### Calculated maximum zone-centre phonon frequency without LO shift, volume per atom, minimum optical phonon frequency and density of crystals of space group Imm2

The following table gives calculated values for the maximum zone-centre phonon frequency without LO shift, volume per atom, minimum optical phonon frequency and density of 12 crystals of space group Imm2. The calculations were carried out in SevenNet with SevenNet-0.

| crystal | max. phonon at Γ, no LO shift (cm⁻¹) | volume per atom (Å³) | min. optical phonon at Γ (cm⁻¹) | density (g/cm³) |
|---|---|---|---|---|
| Si4Ge5Sn | 382 | 23.2 | 48 | 4.25 |
| AlGa3InAs5 | 320 | 24.8 | 46 | 4.85 |
| KYCuO3 | 550 | 13.9 | -171 | 4.78 |
| Si4Ge5Pb | 387 | 24.0 | 29 | 4.72 |
| SrHfTi2O6 | 575 | 12.0 | -116 | 6.35 |
| SrHfAl2O6 | 762 | 10.5 | -182 | 6.56 |
| Si3Ge5Sn2 | 337 | 24.6 | 46 | 4.62 |
| SiSn | 429 | 27.3 | 57 | 4.47 |
| Si7Sn3 | 422 | 24.1 | 64 | 3.81 |
| BaCaRu2O6 | 511 | 12.7 | -76 | 6.21 |
| Al3SbAsP | 377 | 24.3 | 76 | 3.51 |
| AlIn2Sb2As | 296 | 31.8 | 45 | 5.01 |

The density ranges from 3.51 g/cm³ for Al3SbAsP to 6.56 g/cm³ for SrHfAl2O6. The table suggests an inverse connection between minimum optical phonon frequency and density. Crystals with a higher minimum optical phonon frequency usually show a lower density. The trend does not hold for AlGa3InAs5 and Si4Ge5Pb. Although the minimum optical phonon frequency of AlGa3InAs5 is higher (46 cm⁻¹ compared with 29 cm⁻¹), its density of 4.85 g/cm³ is higher than the 4.72 g/cm³ of Si4Ge5Pb. It is customary to report imaginary phonon frequencies as negative values, and the table follows that practice. A negative frequency therefore shows that the structure is not stable in this form.